# Calculated formation energy, volume per atom, density and band gap of crystals that contain chlorine

For 8 crystals that contain chlorine, the table shows the formation energy, volume per atom, density and band gap. These were obtained from PBEsol calculations in GPAW 26.7.0.

```
crystal       structure  formation energy (eV/atom)  volume per atom (Å³)  density (g/cm³)  band gap (eV)
NaMgHCl2           P2/m                      -1.310                 17.90             2.21          4.051
Cs2GaCuCl6        Fm-3m                      -1.404                 24.15             4.21          0.000
LaCeCl6             P-6                      -2.396                 25.33             4.03          0.000
Cs2ScAgCl6       P4/mmm                      -1.848                 27.83             3.77          1.798
Ca6P3Br2Cl         P31m                      -1.613                 28.86             2.53          1.891
Cs2SnPbCl6        Fm-3m                      -1.530                 34.28             3.90          1.079
Cs2GeI3Cl3          R3m                      -1.251                 36.73             4.15          0.236
Cs2Pb2Br3Cl3       Fmmm                      -1.483                 37.79             4.51          1.421
```

As a tendency, the band gap is smaller in crystals whose density is higher. This does not hold for every pair. Cs2Pb2Br3Cl3 does not fit the pattern when set beside LaCeCl6. Its density is higher (4.51 g/cm³ against 4.03 g/cm³). Its band gap is larger (1.421 eV against 0.000 eV).